## Calculated band gap and effective hole mass, crystals that contain aluminium

For 7 crystals that contain aluminium, the band gap and effective hole mass were calculated with revPBE+D3(BJ) in VASP and collected in the table below. The structures used here had first been relaxed with PBEsol. No calculation was needed for the mean atomic mass, which followed from the formula.

```
crystal            band gap (eV)  mean atomic mass (u)  hole mass (mₑ)
GaAlN2 (P3m1)              2.778                 31.18            0.69
AlGa2InO6 (R3)             2.787                 37.72            1.70
Al5As3P2 (Cm)              1.480                 42.16            0.29
AlGa2InS6 (R3)             1.127                 47.36            0.64
Al2Ga5InP8 (I-4)           1.679                 47.82            0.26
Al2GaIn5P8 (Fmm2)          1.424                 59.10            0.23
AlGa4As5 (Imm2)            0.762                 68.05            0.11
```

The largest effective hole mass in the table belonged to AlGa2InO6 (1.70 mₑ), the smallest to AlGa4As5 (0.11 mₑ). A larger effective hole mass tended to go with a lower mean atomic mass in this table.

Not every pair followed it. AlGa2InO6 had a larger effective hole mass than GaAlN2 (1.70 mₑ against 0.69 mₑ), but a mean atomic mass of 37.72 u, which was higher than the 31.18 u of GaAlN2. Averaged over the 3 crystals that contain phosphorus, the effective hole mass was 0.26 mₑ. For the remaining crystals the mean was 0.79 mₑ.